Listed here are minimum direct gaps for 8 crystals of space group I-42d that contain sulfur. They were obtained from calculations with VASP at the PBEsol level. Structures were taken from a prior relaxation with PBE. The mean atomic mass is not a calculated quantity. It follows directly from the chemical formula.

| crystal | minimum direct gap (eV) | mean atomic mass (u) |
|---|---|---|
| AgGaS2 | 0.7 | 60.43 |
| GaCuS2 | 0.6 | 49.35 |
| AuBS2 | 1.5 | 67.97 |
| LiBS2 | 2.4 | 20.47 |
| AgBS2 | 2.1 | 45.70 |
| CuBS2 | 1.7 | 34.62 |
| AlCuS2 | 1.6 | 38.66 |
| InAgS2 | 0.2 | 71.70 |

LiBS2 has the largest minimum direct gap in this set (2.4 eV). The smallest value is that of InAgS2 (0.2 eV). Crystals with a larger minimum direct gap tend to have a lower mean atomic mass, though not in every case. AuBS2 and GaCuS2 do not follow this tendency. AuBS2 has the larger minimum direct gap (1.5 eV against 0.6 eV), but its mean atomic mass (67.97 u) is higher than that of GaCuS2 (49.35 u).